**Calculated lattice parameter b and effective hole mass for crystals of space group Pmmm**

The table lists the lattice parameter b and effective hole mass of 10 crystals of space group Pmmm, calculated with LDA in VASP 6.6.1. The calculations say nothing about whether each of these crystals can be made. Some of them exist only on paper.

\begin{tabular}{lrr}
\hline
crystal & b (Å) & hole mass (mₑ) \\
\hline
YScAl2N4 & 4.42 & 0.3 \\
RbPbI2Br & 5.68 & 0.3 \\
Sc2AlInN4 & 4.43 & 0.4 \\
Rb4BrCl3 & 5.44 & 1.0 \\
Cs4BrCl3 & 5.70 & 1.0 \\
BaSrTiSnO6 & 5.62 & 1.0 \\
BaSrZrTiO6 & 5.67 & 1.2 \\
K2PtSeS & 7.01 & 1.2 \\
Si2GeSnO8 & 6.14 & 1.3 \\
SiGeSn6O16 & 6.54 & 1.4 \\
\hline
\end{tabular}

In general, where the lattice parameter b is larger, the effective hole mass is larger too. One exception is RbPbI2Br compared with Rb4BrCl3. Its lattice parameter b is larger (5.68 Å against 5.44 Å), while its effective hole mass is smaller (0.3 mₑ against 1.0 mₑ). RbPbI2Br and BaSrZrTiO6 have nearly the same lattice parameter b, 5.68 Å and 5.67 Å, but clearly different effective hole masses, 0.3 mₑ and 1.2 mₑ.